**Calculated values of band gaps for crystals of space group P1**

In the table that follows, 10 crystals of space group P1 are listed together with their band gaps. These values were not measured but calculated, with r2SCAN in the unnamed code. The mean atomic mass was derived from the formula of each crystal rather than from the calculations.

```
crystal    band gap (eV)  mean atomic mass (u)
Ag5Sn2Sb3            0.0                 114.2
Ti3SiO8              2.8                  25.0
LaTiO2N              0.7                  46.6
H3F2                 9.4                   8.2
ScAl3N4              4.0                  22.7
SrTiO3               2.9                  36.7
Al2InN3              2.6                  35.1
PbS                  1.4                 119.6
HgTe                 0.9                 164.1
HfSi7O16             6.3                  26.3
```

Where the band gap was larger, the mean atomic mass was mostly lower. One exception was PbS: its band gap was larger than that of LaTiO2N (1.4 eV against 0.7 eV), yet its mean atomic mass, 119.6 u, was higher than the 46.6 u of LaTiO2N. The tendency was likewise broken by HgTe when set beside Ag5Sn2Sb3. Its band gap was larger, 0.9 eV as opposed to 0.0 eV for Ag5Sn2Sb3, while its mean atomic mass was higher, 164.1 u as opposed to 114.2 u.